Here we have 21 films with (11-20) faces. For each one the table gives the surface energy, ionisation energy and band gap. These are calculated values, from PBEsol runs in Quantum ESPRESSO 7.5.

```json
[
  {"crystal": "GaBSbN(11-20)", "crystal structure": "P3m1", "film": "3.4 Å", "surface energy (J/m²)": 0.18, "ionisation energy (eV)": 4.765, "band gap (eV)": 1.454},
  {"crystal": "Zn4TeSe2S(11-20)", "crystal structure": "P3m1", "film": "8.0 Å", "surface energy (J/m²)": 0.28, "ionisation energy (eV)": 5.576, "band gap (eV)": 1.988},
  {"crystal": "TiZnO3(11-20)", "crystal structure": "R-3", "film": "7.6 Å", "surface energy (J/m²)": 1.09, "ionisation energy (eV)": 6.974, "band gap (eV)": 2.986},
  {"crystal": "AlIn3N4(11-20)", "crystal structure": "P3m1", "film": "6.9 Å", "surface energy (J/m²)": 1.39, "ionisation energy (eV)": 5.451, "band gap (eV)": 0.756},
  {"crystal": "NaScO2(11-20)", "crystal structure": "R-3m", "film": "7.9 Å", "surface energy (J/m²)": 1.59, "ionisation energy (eV)": 4.455, "band gap (eV)": 2.939},
  {"crystal": "Cd4As2S(11-20)", "crystal structure": "P3m1", "film": "11.1 Å", "surface energy (J/m²)": 0.21, "ionisation energy (eV)": 4.957, "band gap (eV)": 0.488},
  {"crystal": "CaAlAs(11-20)", "crystal structure": "P3m1", "film": "7.9 Å", "surface energy (J/m²)": 0.73, "ionisation energy (eV)": 3.316, "band gap (eV)": 0.326},
  {"crystal": "GaAlAs2(11-20)", "crystal structure": "R3m", "film": "10.0 Å", "surface energy (J/m²)": 0.75, "ionisation energy (eV)": 5.126, "band gap (eV)": 0.649},
  {"crystal": "In5As2P3(11-20)", "crystal structure": "R3m", "film": "4.2 Å", "surface energy (J/m²)": 0.51, "ionisation energy (eV)": 5.267, "band gap (eV)": 1.623},
  {"crystal": "GaInCu2O4(11-20)", "crystal structure": "P-3m1", "film": "4.7 Å", "surface energy (J/m²)": 0.95, "ionisation energy (eV)": 4.647, "band gap (eV)": 0.324},
  {"crystal": "In2AsN(11-20)", "crystal structure": "R3m", "film": "5.8 Å", "surface energy (J/m²)": 0.55, "ionisation energy (eV)": 4.836, "band gap (eV)": 0.247},
  {"crystal": "SiPbC2(11-20)", "crystal structure": "P3m1", "film": "6.8 Å", "surface energy (J/m²)": 1.21, "ionisation energy (eV)": 5.004, "band gap (eV)": 0.250},
  {"crystal": "ZnGaPS(11-20)", "crystal structure": "R3m", "film": "3.8 Å", "surface energy (J/m²)": 0.57, "ionisation energy (eV)": 5.855, "band gap (eV)": 2.462},
  {"crystal": "Al2GaAsP2(11-20)", "crystal structure": "P3m1", "film": "3.9 Å", "surface energy (J/m²)": 0.71, "ionisation energy (eV)": 5.753, "band gap (eV)": 1.931},
  {"crystal": "AlIn2Sb3(11-20)", "crystal structure": "P3m1", "film": "9.1 Å", "surface energy (J/m²)": 0.46, "ionisation energy (eV)": 4.696, "band gap (eV)": 0.737},
  {"crystal": "Ca3SeS2(11-20)", "crystal structure": "P-6m2", "film": "8.0 Å", "surface energy (J/m²)": 0.83, "ionisation energy (eV)": 4.632, "band gap (eV)": 2.196},
  {"crystal": "AlGa2As2P(11-20)", "crystal structure": "P3m1", "film": "5.9 Å", "surface energy (J/m²)": 0.82, "ionisation energy (eV)": 5.254, "band gap (eV)": 0.238},
  {"crystal": "TiTl2F6(11-20)", "crystal structure": "P-3m1", "film": "8.8 Å", "surface energy (J/m²)": 0.17, "ionisation energy (eV)": 7.705, "band gap (eV)": 3.717},
  {"crystal": "Zn3CdO4(11-20)", "crystal structure": "P3m1", "film": "4.9 Å", "surface energy (J/m²)": 0.92, "ionisation energy (eV)": 5.933, "band gap (eV)": 1.324},
  {"crystal": "MgHgTeSe(11-20)", "crystal structure": "R3m", "film": "6.7 Å", "surface energy (J/m²)": 0.30, "ionisation energy (eV)": 5.380, "band gap (eV)": 1.357},
  {"crystal": "In2PN(11-20)", "crystal structure": "P3m1", "film": "3.8 Å", "surface energy (J/m²)": 0.47, "ionisation energy (eV)": 5.404, "band gap (eV)": 1.593}
]
```

Which crystal has the highest surface energy? It is NaScO2(11-20), at 1.59 J/m². The lowest belongs to TiTl2F6(11-20), at 0.17 J/m². Now compare ionisation energy and surface energy. In this table there is no clear relation between them. A similar ionisation energy does not mean a similar surface energy. Cd4As2S(11-20) and SiPbC2(11-20) show this. The ionisation energy is 4.957 eV against 5.004 eV, but the surface energy is 0.21 J/m² against 1.21 J/m². Look at the 4 crystals that contain oxygen. On average their surface energy is 1.14 J/m². For all the others it is 0.60 J/m².